Here is a table of 14 films that contain zinc with their maximum atomic spin moment, work function and density of states near the Fermi level, all calculated with PBEsol in GPAW.

```
crystal           crystal structure                     film  max. spin moment of an atom (μB)  work function (eV)  DOS within 0.2 eV of the Fermi level (states/eV per atom)
Mg2ZnCuO4(001)                    –  12 Å, Cu at the surface                              0.33               6.028                                                       0.41
Zn2NiO3(110)                      –   9 Å, Ni at the surface                              1.46               5.435                                                       0.31
MnZnSe2(10-10)                P-3m1                   13.0 Å                              4.06               5.043                                                       0.32
Ti2ZnAl(110)                      –   9 Å, Al at the surface                              0.24               4.664                                                       0.97
MnZn2Au(110)                 P4/mmm                    3.9 Å                              3.53               4.507                                                       0.66
MgMn2ZnGe2(100)                   –   8 Å, Zn at the surface                              2.97               4.376                                                       0.55
HfTiZn(001)                       –  11 Å, Hf at the surface                              0.11               4.324                                                       0.82
Mn3Zn2Te5(110)                    –  10 Å, Zn at the surface                              3.75               4.316                                                       0.49
TiZnFe2Sb2(110)                   –   8 Å, Zn at the surface                              1.14               4.252                                                       0.92
Ti6Zn2HgSn3(110)                  –   7 Å, Zn at the surface                              0.52               4.228                                                       0.98
Ti2ZnAg(110)                 P4/mmm                    6.0 Å                              0.09               4.157                                                       1.33
Zn2FeO3(110)                      –   9 Å, Fe at the surface                              3.39               4.011                                                       0.38
Zr3TiZnPt(100)                    –  11 Å, Ti at the surface                              0.33               3.844                                                       1.29
Mg2ZnFeO4(110)                    –   8 Å, Fe at the surface                              3.36               2.709                                                       0.42
```

Of all the entries, MnZnSe2(10-10) comes out with the largest maximum atomic spin moment (4.06 μB) and Ti2ZnAg(110) with the smallest (0.09 μB). Crystals with a larger maximum atomic spin moment tend to have a lower density of states near the Fermi level, though this is a tendency rather than a strict rule. The trend does not hold everywhere. Mn3Zn2Te5(110) has a larger maximum atomic spin moment than Zn2NiO3(110) (3.75 μB vs. 1.46 μB), and still its density of states near the Fermi level (0.49 states/eV per atom) is higher than that of Zn2NiO3(110) (0.31 states/eV per atom). A similar case is MnZn2Au(110) against Mg2ZnCuO4(001). The maximum atomic spin moment of MnZn2Au(110) is larger (3.53 μB versus 0.33 μB), but its density of states near the Fermi level of 0.66 states/eV per atom is higher than the 0.41 states/eV per atom of Mg2ZnCuO4(001). The 4 crystals that contain manganese have a mean maximum atomic spin moment of 3.58 μB, while the rest average 1.10 μB.